Below are 12 crystals that contain silver. For each one the table gives the formation energy and volume per atom, as calculated with PBE in VASP.

| crystal | structure | formation energy (eV/atom) | volume per atom (Å³) |
|---|---|---|---|
| LiAgH2O2 | Pm | -0.943 | 11.38 |
| La2AgAu4Sn | R-3m | -0.664 | 23.41 |
| Y3Ag3Si2Pb | P-6 | -0.522 | 21.70 |
| Sc2AlAg5 | R-3m | -0.258 | 18.39 |
| AlNiAg | R3m | -0.108 | 14.61 |
| Li8MnAg4 | Fmm2 | -0.087 | 16.92 |
| AlAg5 | P2/m | -0.036 | 17.42 |
| Ni3Ag3Sn2 | P-4m2 | 0.006 | 15.97 |
| In4Ag | Ccce | 0.007 | 26.18 |
| Ni2Cu3AgSn2 | R3m | 0.015 | 14.82 |
| AgSn2 | P6/mmm | 0.160 | 24.87 |
| FeAg3 | Cu3Au type | 0.366 | 16.79 |

For these crystals, volume per atom and formation energy do not follow each other in any clear way. Of all entries, FeAg3 has the highest formation energy at 0.366 eV/atom, and LiAgH2O2 has the lowest formation energy at -0.943 eV/atom.